Densities of states near the Fermi level of crystals that contain oxygen

For 15 crystals that contain oxygen, the table gives the densities of states near the Fermi level as calculated in VASP 6.6.1 at the r2SCAN level. These calculations start from structures relaxed with PBE. The mean atomic mass was obtained from the formula and is not an output of the runs.

```
crystal     structure  DOS within 0.2 eV of the Fermi level (states/eV per atom)  mean atomic mass (u)
Sr2OsS2O2        Imm2                                                      0.350                  65.9
CaZrNbPbO6      F-43m                                                      0.334                  52.7
NbWO5            Amm2                                                      0.412                  51.0
PrTiSO2        P4/mmm                                                      0.781                  50.6
SrCuO2           Cmcm                                                      0.173                  45.8
TiWO5              Pm                                                      0.049                  44.5
Si2As2O        I4/mmm                                                      0.211                  44.4
SrTiNbSnO6      F-43m                                                      0.260                  44.3
Li2TaZnO4       P-6m2                                                      0.077                  40.5
Zn3CuO4            Pm                                                      0.540                  40.5
LiZr2GaO6      P4/mmm                                                      0.509                  35.5
LaTiSO6          P312                                                      0.428                  35.0
TiNbO4          P-4m2                                                      0.553                  34.1
LiNiO2       I4_1/amd                                                      0.286                  24.4
Na6CO           P-6m2                                                      0.290                  20.7
```

The density of states near the Fermi level is highest for PrTiSO2, at 0.781 states/eV per atom, and lowest for TiWO5, at 0.049 states/eV per atom. In this table the density of states near the Fermi level and the mean atomic mass show no clear relation. Averaged over the 3 crystals that contain sulfur, the density of states near the Fermi level is 0.520 states/eV per atom. For the rest it is 0.308 states/eV per atom.